**Calculated change in volume per atom, distance to the site's neighbours and maximum gap near the Fermi level of point defects in crystals that contain oxygen**

Listed here are 7 point defects in crystals that contain oxygen with their change in volume per atom, distance to the site's neighbours and maximum gap near the Fermi level. The values come from calculations with GAM, run in VASP.

```
crystal    crystal structure                      defect  change in volume (%)  mean distance to neighbours (Å)  max. gap near the Fermi level (eV)
Ba3Nb2O8                R-3m  Ta-doped, cell of 26 atoms                   0.1                           1.8526                                4.57
MgO                rock salt  As-doped, cell of 54 atoms                   2.5                           2.2774                                3.49
LaVO4                 P2_1/c  Nb-doped, cell of 24 atoms                   1.7                           1.8402                                3.05
LiNbO3                   R3c  Pt-doped, cell of 40 atoms                  −1.3                           2.0210                                1.62
SrTiO3                I4/mcm  Te-doped, cell of 40 atoms                   2.8                           2.1168                                0.62
LaTaO4                Cmc2_1  Nb-doped, cell of 24 atoms                   0.1                           2.0170                                3.24
TiSi2GeO8                 Pm  Al-doped, cell of 48 atoms                  −0.3                           1.9088                                1.48
```

In this set the maximum gap near the Fermi level is largest for Ta-doped Ba3Nb2O8 (4.57 eV) and smallest for Te-doped SrTiO3 (0.62 eV). The distance to the site's neighbours gives little guide to the maximum gap near the Fermi level here. Pt-doped LiNbO3 and Nb-doped LaTaO4 have nearly the same distance to the site's neighbours, 2.0210 Å and 2.0170 Å, but clearly different maximum gaps near the Fermi level, 1.62 eV and 3.24 eV.